# Maximum shift of a host atom and outward shift of the neighbours of point defects in crystals that contain arsenic

Below you'll find 9 point defects in crystals that contain arsenic with their maximum shift of a host atom and outward shift of the neighbours. These are calculated values. The method was r2SCAN, run in the unnamed plane-wave code.

| crystal | crystal structure | defect | max. shift of a host atom (Å) | mean outward shift of neighbours (Å) |
|---|---|---|---|---|
| In5Sb2AsP2 | R3m | In vacancy (next to 1 As and 3 Sb), cell of 29 atoms | 0.553 | −0.480 |
| Al3Ga3SbAs5 | P3m1 | As vacancy (site 2 of 5), cell of 47 atoms | 0.482 | −0.198 |
| Al2SbAs | R3m | Al vacancy (next to 1 As and 3 Sb), cell of 27 atoms | 0.393 | −0.302 |
| AlGaSbAs | R3m | Al vacancy, +0.8% biaxial strain in the (0001) plane, cell of 27 atoms | 0.206 | −0.031 |
| Ga2AsP | P-4m2 | P vacancy, cell of 31 atoms | 0.183 | −0.160 |
| Ga2SbAs | P-4m2 | Ga-on-Sb antisite, cell of 32 atoms | 0.171 | −0.145 |
| Ta4As3P | C2 | Ta vacancy (site 1 of 3), cell of 31 atoms | 0.133 | −0.043 |
| AlGaAsN | P3m1 | Al-on-Ga antisite, cell of 36 atoms | 0.081 | −0.079 |
| AlAs | rock salt | As-on-Al antisite, cell of 54 atoms | 0.031 | 0.028 |

Crystals with a larger outward shift of the neighbours mostly have a smaller maximum shift of a host atom. It is a tendency, not a strict rule. The Al vacancy in AlGaSbAs and the Ga-on-Sb antisite in Ga2SbAs go against this. The Al vacancy in AlGaSbAs has the larger outward shift of the neighbours, −0.031 Å against −0.145 Å. Yet its maximum shift of a host atom is larger, 0.206 Å against 0.171 Å. The outward shift of the neighbours of the As-on-Al antisite in AlAs is the largest here, 0.028 Å. The outward shift of the neighbours of the In vacancy in In5Sb2AsP2 is the smallest, −0.480 Å.